Calculated with PBE in GPAW: minimum direct gap and effective electron mass for 12 crystals that contain sodium. The input structures are PBEsol relaxed structures.

```
crystal     structure  minimum direct gap (eV)  electron mass (mₑ)
NaLi2F3          P2/m                    7.665               0.726
NaTa3O8          Pmmn                    3.208               1.074
Cs2NaInCl6      Fm-3m                    3.200               0.440
NaLi3H8N4          C2                    2.861               0.534
Na3AgS2          Ibam                    2.619               0.397
NaLaTi2O6      P4/mmm                    2.219               0.626
NaH2N            Fddd                    2.014               0.439
Na5InSe2S2       P2_1                    1.796               0.246
NaBiSe2           R3m                    1.592               0.499
NaNbSe2      P6_3/mmc                    1.249               0.509
NaBiTe2           R3m                    1.188               0.374
Na2SnSe3          P-1                    1.169               0.232
```

Minimum direct gap is largest for NaLi2F3 (7.665 eV) and smallest for Na2SnSe3 (1.169 eV). A larger minimum direct gap generally goes with a larger effective electron mass here, though not in every case. One exception: the minimum direct gap of Na3AgS2 is larger than that of NaNbSe2, 2.619 eV against 1.249 eV, yet its effective electron mass, 0.397 mₑ, is smaller than 0.509 mₑ. NaTa3O8 and Cs2NaInCl6 differ little in minimum direct gap, 3.208 eV against 3.200 eV, yet clearly in effective electron mass, 1.074 mₑ against 0.440 mₑ.